For 12 crystals of space group I4/mmm, mean nearest-neighbour distance and formation energy were calculated with PW91 using VASP 6.6.1. The results are tabulated below. Mean atomic masses are taken from the formulas, not from the calculations.

```json
[
  {"crystal": "CoNi2Ge6", "mean nearest-neighbour distance (Å)": 2.47, "mean atomic mass (u)": 68, "formation energy (eV/atom)": -0.17},
  {"crystal": "TiAl8Co4", "mean nearest-neighbour distance (Å)": 2.50, "mean atomic mass (u)": 38, "formation energy (eV/atom)": -0.48},
  {"crystal": "HfAl8Co4", "mean nearest-neighbour distance (Å)": 2.52, "mean atomic mass (u)": 48, "formation energy (eV/atom)": -0.51},
  {"crystal": "LaRu2P2", "mean nearest-neighbour distance (Å)": 2.52, "mean atomic mass (u)": 81, "formation energy (eV/atom)": -1.04},
  {"crystal": "ZrAl8Co4", "mean nearest-neighbour distance (Å)": 2.53, "mean atomic mass (u)": 42, "formation energy (eV/atom)": -0.54},
  {"crystal": "WSi2", "mean nearest-neighbour distance (Å)": 2.61, "mean atomic mass (u)": 80, "formation energy (eV/atom)": -0.29},
  {"crystal": "Ru2W", "mean nearest-neighbour distance (Å)": 2.62, "mean atomic mass (u)": 129, "formation energy (eV/atom)": 0.29},
  {"crystal": "NbSi2", "mean nearest-neighbour distance (Å)": 2.70, "mean atomic mass (u)": 50, "formation energy (eV/atom)": -0.40},
  {"crystal": "CoNi2Sn6", "mean nearest-neighbour distance (Å)": 2.71, "mean atomic mass (u)": 99, "formation energy (eV/atom)": -0.15},
  {"crystal": "Ga3W", "mean nearest-neighbour distance (Å)": 2.72, "mean atomic mass (u)": 98, "formation energy (eV/atom)": 0.18},
  {"crystal": "WMo2", "mean nearest-neighbour distance (Å)": 2.75, "mean atomic mass (u)": 125, "formation energy (eV/atom)": -0.01},
  {"crystal": "Ta2W", "mean nearest-neighbour distance (Å)": 2.80, "mean atomic mass (u)": 182, "formation energy (eV/atom)": -0.07}
]
```

Crystals with a higher mean atomic mass mostly have a higher formation energy. An exception: the mean atomic mass of LaRu2P2 is higher than that of TiAl8Co4 (81 u against 38 u), whereas its formation energy is lower (−1.04 eV/atom against −0.48 eV/atom).